## Crystals of two elements: density and elastic constant C44

For 6 crystals of two elements, the density and elastic constant C44 were calculated with RPBE using the unnamed plane-wave code, and the results are collected in the following table. While the other quantities were calculated, the mean atomic mass is obtained simply from the formula.

| crystal | density (g/cm³) | mean atomic mass (u) | C44 (GPa) |
|---|---|---|---|
| LaAs (rock salt) | 5.8 | 107 | 29.1 |
| InAs (zinc blende) | 5.1 | 95 | 31.7 |
| GaAs (zinc blende) | 4.9 | 72 | 48.3 |
| AlAs (zinc blende) | 3.5 | 51 | 50.3 |
| BAs (zinc blende) | 5.0 | 43 | 140.6 |
| ZrO2 (P4_2/mnm) | 5.1 | 41 | 90.6 |

In general, the elastic constant C44 is lower where the mean atomic mass is higher, with some exceptions. A case that does not fit is that of BAs and ZrO2. The mean atomic mass is 43 u for BAs and 41 u for ZrO2, and the elastic constant C44 is 140.6 GPa and 90.6 GPa, so the crystal with the higher mean atomic mass here has the higher elastic constant C44. The elastic constant C44 decreases steadily along the series BAs 140.6 GPa, AlAs 50.3 GPa, GaAs 48.3 GPa, InAs 31.7 GPa, in which one element is replaced by the next one down its group. In this set, BAs stands at the top in elastic constant C44, with 140.6 GPa, and LaAs at the bottom, with 29.1 GPa.